**Surface energy, work function and mean nearest-neighbour distance of films with (010) faces that contain molybdenum**

This table records the calculated surface energy, work function and mean nearest-neighbour distance for 8 films with (010) faces that contain molybdenum. All calculations were done with PBEsol in Quantum ESPRESSO 7.5.

```
crystal         crystal structure    film  surface energy (J/m²)  work function (eV)  mean nearest-neighbour distance (Å)
ZrMoP2(010)                  Imm2   6.8 Å                   2.13               4.560                               2.4855
TiMo2(010)                 P2_1/m  11.0 Å                   2.72               4.556                               2.6180
WMo(010)                     Cmme   6.7 Å                   3.40               4.865                               2.6565
TaWMo(010)                   Amm2   4.5 Å                   3.18               4.653                               2.6137
Ta2WMo2(010)                 Fmmm   9.1 Å                   2.96               4.782                               2.7023
Hf2TiMoC4(010)               C2/m   6.3 Å                   3.42               3.761                               2.0633
Mo2Si3Ge(010)                Amm2   4.6 Å                   2.22               4.313                               2.5161
Nb2WMo(010)                  Cmmm   9.1 Å                   2.82               4.640                               2.7080
```

Nb2WMo(010) gave the largest mean nearest-neighbour distance of all the crystals listed (2.7080 Å), and Hf2TiMoC4(010) gave the smallest mean nearest-neighbour distance (2.0633 Å). A larger work function tended to go with a larger mean nearest-neighbour distance in this set. Comparing WMo(010) with Nb2WMo(010) went against the tendency: the work function of WMo(010) was larger (4.865 eV against 4.640 eV), yet its mean nearest-neighbour distance was smaller (2.6565 Å against 2.7080 Å).